# Table of mean nearest-neighbour distance and density for crystals of space group Pn-3m

The table lists the mean nearest-neighbour distance and density of 14 crystals of space group Pn-3m. All values were calculated with PET-OMAD-S in UPET.

| crystal | mean nearest-neighbour distance (Å) | density (g/cm³) |
|---|---|---|
| NaLi3Te2 | 2.9068 | 3.28 |
| Ag2Se | 2.4234 | 5.58 |
| Hg2O | 2.2041 | 10.51 |
| Ni2SiGe3 | 2.4242 | 6.88 |
| Au2Se | 2.3804 | 9.45 |
| Mg3As2 | 2.6683 | 3.16 |
| Mg3Sb2 | 2.8561 | 3.66 |
| NaLi3O2 | 2.1302 | 2.11 |
| Zn3As2 | 2.5307 | 5.76 |
| Hg3As2 | 2.7799 | 9.43 |
| Cd3As2 | 2.7450 | 6.35 |
| Li2Se | 2.3572 | 1.91 |
| Ca3MgGe2 | 3.0170 | 2.85 |
| Cu2Se | 2.2252 | 5.04 |

The highest density belongs to Hg2O, at 10.51 g/cm³. The lowest density belongs to Li2Se, at 1.91 g/cm³. There is no clear link between the mean nearest-neighbour distance and the density in these data. The mean density is 2.43 g/cm³ for the 3 crystals that contain lithium, and 6.24 g/cm³ for the rest.